We calculated the band gaps of 17 crystals of space group P4mm that contain oxygen with PBE0 in VASP 6.6.1 and give the results in the table. The crystal structures were relaxed beforehand with PBEsol, a different method from the one used for these values. The column for mean atomic mass is taken from the formula alone.

```
crystal     band gap (eV)  mean atomic mass (u)
HfSnPb2O6             4.2                    81
NaPb2BiO6             2.1                    74
ZrSnPb2O6             4.2                    72
Ba2TiPbO6             3.1                    63
Ba2HfTiO6             4.7                    60
Ba2TiSnO6             4.8                    54
Ba2ZrTiO6             4.7                    51
Sr2HfTiO6             4.9                    50
Ba3ZrTi2O9            4.0                    50
ZrTiSn2O6             2.8                    47
BaTiO3                4.0                    47
TiSnO3                2.7                    43
NaTi2BiO6             4.5                    42
BaSrTi2O6             4.1                    42
TiGe2SnO6             2.9                    41
Mg2HfTiO6             4.9                    37
SrTiO3                4.0                    37
```

Taking only the 4 crystals that contain hafnium, the mean band gap comes to 4.7 eV, against 3.7 eV for the remaining ones. There is no clear connection here between the band gap and the mean atomic mass.